### Crystals that contain antimony: density, volume per atom and Fermi velocity

Collected here are 7 crystals that contain antimony together with their density, volume per atom and Fermi velocity, as calculated in VASP with RPBE.

| crystal | structure | density (g/cm³) | volume per atom (Å³) | mean Fermi velocity (×10⁵ m/s) |
|---|---|---|---|---|
| TaGe2Sb | R3m | 8.5 | 21.79 | 3.5 |
| NbGe2Sb | R3m | 6.9 | 21.66 | 3.1 |
| AgSbSe2 | P4/mmm | 6.5 | 24.80 | 4.0 |
| VGe2Sb | R3m | 6.3 | 20.98 | 2.3 |
| ScSb | rock salt | 5.3 | 26.32 | 6.3 |
| GaInSbP | P3m1 | 4.8 | 29.29 | 3.4 |
| AlGaSbN | P-6m2 | 4.5 | 21.55 | 2.9 |

The volume per atom and the Fermi velocity largely go together: a larger volume per atom usually comes with a higher Fermi velocity. Not every pair fits, however. Compared with AgSbSe2, GaInSbP has the larger volume per atom, 29.29 Å³ against 24.80 Å³, and still its Fermi velocity of 3.4 ×10⁵ m/s is lower than the 4.0 ×10⁵ m/s of AgSbSe2. At 29.29 Å³, the volume per atom of GaInSbP is the largest in the table. At the other end stands VGe2Sb, whose volume per atom of 20.98 Å³ is the smallest. The volume per atom rises step by step along VGe2Sb 20.98 Å³, NbGe2Sb 21.66 Å³, TaGe2Sb 21.79 Å³, where one element is replaced by the next one down its group. Among the crystals, 3 contain germanium. Their volume per atom averages 21.48 Å³, while that of the others averages 25.49 Å³.